### Mean nearest-neighbour distance, Debye temperature and Young's modulus of crystals of space group Pmn2_1

Here are mean nearest-neighbour distance, Debye temperature and Young's modulus for 13 crystals of space group Pmn2_1. All values come from PET-OMat-S calculations run in UPET.

<table>
<tr><th>crystal</th><th>mean nearest-neighbour distance (Å)</th><th>elastic Debye temperature (K)</th><th>Young's modulus (GPa)</th></tr>
<tr><td>TiWN</td><td>2.08</td><td>486.4</td><td>327</td></tr>
<tr><td>CoNiB2</td><td>1.96</td><td>681.7</td><td>319</td></tr>
<tr><td>ZrTiN</td><td>2.16</td><td>577.7</td><td>266</td></tr>
<tr><td>Fe4Co2SiGe</td><td>2.43</td><td>499.3</td><td>241</td></tr>
<tr><td>TiTaO4</td><td>1.97</td><td>507.6</td><td>218</td></tr>
<tr><td>NiIrSi2</td><td>2.37</td><td>414.8</td><td>217</td></tr>
<tr><td>Al2NiPt</td><td>2.51</td><td>321.9</td><td>132</td></tr>
<tr><td>HfVO4</td><td>1.93</td><td>393.6</td><td>129</td></tr>
<tr><td>Al2SbAs</td><td>2.53</td><td>325.3</td><td>85</td></tr>
<tr><td>ScTaSn2</td><td>2.84</td><td>213.8</td><td>76</td></tr>
<tr><td>GaAlSb2</td><td>2.69</td><td>259.4</td><td>70</td></tr>
<tr><td>Ga2In4Sb3As3</td><td>2.65</td><td>223.9</td><td>61</td></tr>
<tr><td>BaCaH4</td><td>2.41</td><td>327.2</td><td>49</td></tr>
</table>

Debye temperature and Young's modulus tend to go up together here: where the Debye temperature is higher, the Young's modulus is mostly higher as well. Not every pair follows it. For BaCaH4 the Debye temperature is 327.2 K and for ScTaSn2 it is 213.8 K, but the Young's modulus of BaCaH4 (49 GPa) is lower than that of ScTaSn2 (76 GPa).